### Crystals with the rock-salt structure: calculated Fermi velocity, density of states near the Fermi level and mean nearest-neighbour distance

For 7 crystals with the rock-salt structure, the Fermi velocity, density of states near the Fermi level and mean nearest-neighbour distance were calculated in VASP at the PBE+U level and are listed below. The column for mean atomic mass follows from each formula and is not an output of the calculations.

```
crystal  mean Fermi velocity (×10⁵ m/s)  mean atomic mass (u)  DOS within 0.2 eV of the Fermi level (states/eV per atom)  mean nearest-neighbour distance (Å)
CoO                                0.84                 37.47                                                      1.998                                2.123
FeO                                3.20                 35.92                                                      0.645                                2.154
ZrS                                7.69                 61.64                                                      0.714                                2.614
LuS                                9.08                103.52                                                      0.424                                2.689
GdS                                8.91                 94.66                                                      0.441                                2.804
LaS                                6.89                 85.48                                                      0.579                                2.939
HoBi                               1.44                186.95                                                      1.525                                3.198
```

Where mean nearest-neighbour distance is larger, mean atomic mass is usually higher too. One exception: LaS has the larger mean nearest-neighbour distance (2.939 Å against 2.689 Å for LuS), yet its mean atomic mass (85.48 u) is lower than that of LuS (103.52 u). The largest mean nearest-neighbour distance in the table belongs to HoBi (3.198 Å), the smallest to CoO (2.123 Å).